## Crystals that contain aluminium: band gap and formation energy

GPAW was used to calculate band gap and formation energy at the PBE+D3(BJ) level for 12 crystals that contain aluminium, and the table reports the values obtained. Unlike the other quantities, the mean atomic mass requires no calculation of the crystal. It is fixed by the formula.

```
crystal       structure  mean atomic mass (u)  band gap (eV)  formation energy (eV/atom)
NbAlTe4            P2/m                   105           0.00                     −0.2859
Al2Sn            I4/mmm                    58           0.00                      0.1346
Al2Ag2Se3S         P3m1                    67           0.00                     −0.3814
YAlO3               R3m                    33           2.02                     −2.6897
Al8Te3Se3S2          Pm                    56           0.84                     −0.5429
AlB7N8             Amm2                    13           2.21                     −1.0623
ZnAl2P2I2          Fmm2                    62           0.75                     −0.3986
ZnAl2GeO6         P-3m1                    29           0.00                     −2.1240
Al2Ga3P5             Cm                    42           1.64                     −0.4679
AlB2P3             P3m1                    24           0.00                      0.0866
Al2In2Te3Se3         Pm                    90           0.00                     −0.4446
AlB3AsN3           Pmm2                    22           0.00                     −0.1613
```

Band gap and formation energy tend to move in opposite directions in this table. ZnAl2P2I2 and ZnAl2GeO6 deviate from this tendency. ZnAl2P2I2 has the larger band gap of the two (0.75 eV against 0.00 eV), yet its formation energy is higher than that of ZnAl2GeO6 (−0.3986 eV/atom against −2.1240 eV/atom). Formation energy ranges from −2.6897 eV/atom for YAlO3 to 0.1346 eV/atom for Al2Sn.